For 9 crystals that contain oxygen I calculated the mean nearest-neighbour distance and effective hole mass with r2SCAN-L in VASP 6.6.1. The results are in the table that follows.

```
crystal,mean nearest-neighbour distance (Å),hole mass (mₑ)
Ge3Se4O2 (P1),2.0561,1.3
Li3BiO4 (I-42m),1.9634,1.3
BeO (P4_2/mnm),1.6152,1.3
In2Ge2O7 (C2/m),1.8238,1.3
Ti2SiGeO8 (I-4m2),1.7336,2.1
PNO (I2_12_12_1),1.5771,2.1
AsNO (I2_12_12_1),1.7587,2.2
SbNO (I2_12_12_1),1.9497,2.8
CaZnO2 (P-4m2),2.0755,3.5
```

I find the largest mean nearest-neighbour distance for CaZnO2, 2.0755 Å, and the smallest mean nearest-neighbour distance for PNO, 1.5771 Å. Within this table, the effective hole mass does not follow the mean nearest-neighbour distance in either direction. I compared Li3BiO4 and SbNO: the mean nearest-neighbour distance is 1.9634 Å for Li3BiO4 and 1.9497 Å for SbNO, nearly equal, while the effective hole mass is 1.3 mₑ for Li3BiO4 and 2.8 mₑ for SbNO.